# Data brief: density of states near the Fermi level, outward shift of the neighbours and maximum shift of a host atom of point defects in crystals that contain lutetium

Calculated values of density of states near the Fermi level, outward shift of the neighbours and maximum shift of a host atom are given for 6 point defects in crystals that contain lutetium. The calculations used r2SCAN in VASP 6.6.1.

```
crystal    crystal structure                               defect  DOS within 0.4 eV of the Fermi level (states/eV per atom)  mean outward shift of neighbours (Å)  max. shift of a host atom (Å)
LuH2                fluorite         Lu vacancy, cell of 23 atoms                                                        0.2                                   0.2                           0.18
LuZnCuAs2               P3m1         Zn vacancy, cell of 29 atoms                                                        0.2                                  -0.1                           0.13
LuGa3             Cu3Au type  Ga-on-Lu antisite, cell of 32 atoms                                                        0.3                                  -0.1                           0.06
LuInAu2              Heusler         Lu vacancy, cell of 31 atoms                                                        0.4                                  -0.4                           0.37
LuAl2            cubic Laves         Lu vacancy, cell of 23 atoms                                                        0.4                                   0.0                           0.17
Lu2Pd2Pb              P4/mbm         Pd vacancy, cell of 29 atoms                                                        0.5                                   0.0                           0.13
```

Of all the entries, the Lu vacancy in LuInAu2 has the largest maximum shift of a host atom, at 0.37 Å. The smallest maximum shift of a host atom, 0.06 Å, is found for the Ga-on-Lu antisite in LuGa3. No clear link between the maximum shift of a host atom and the density of states near the Fermi level appears in these data.